### Crystals of space group P4/nmm that contain fluorine: lattice parameter c, maximum zone-centre phonon frequency without LO shift and band gap

Calculations with PBEsol in SIESTA 5.4.2 gave the lattice parameter c, maximum zone-centre phonon frequency without LO shift and band gap of 6 crystals of space group P4/nmm that contain fluorine, which are listed in the table.

<table>
<tr><th>crystal</th><th>c (Å)</th><th>max. phonon at Γ, no LO shift (cm⁻¹)</th><th>band gap (eV)</th></tr>
<tr><td>CaClF</td><td>6.729</td><td>338.24</td><td>5.7</td></tr>
<tr><td>SrClF</td><td>6.902</td><td>311.23</td><td>6.2</td></tr>
<tr><td>PbClF</td><td>7.120</td><td>294.44</td><td>3.3</td></tr>
<tr><td>BaClF</td><td>7.161</td><td>289.04</td><td>5.7</td></tr>
<tr><td>SnClF</td><td>7.165</td><td>286.68</td><td>2.4</td></tr>
<tr><td>BaAgSeF</td><td>9.280</td><td>277.43</td><td>1.4</td></tr>
</table>

At the two ends of the range of lattice parameter c stood BaAgSeF with 9.280 Å and CaClF with 6.729 Å. Sorted by maximum zone-centre phonon frequency without LO shift, the crystals stood in exactly the reverse order of that by lattice parameter c, without exception.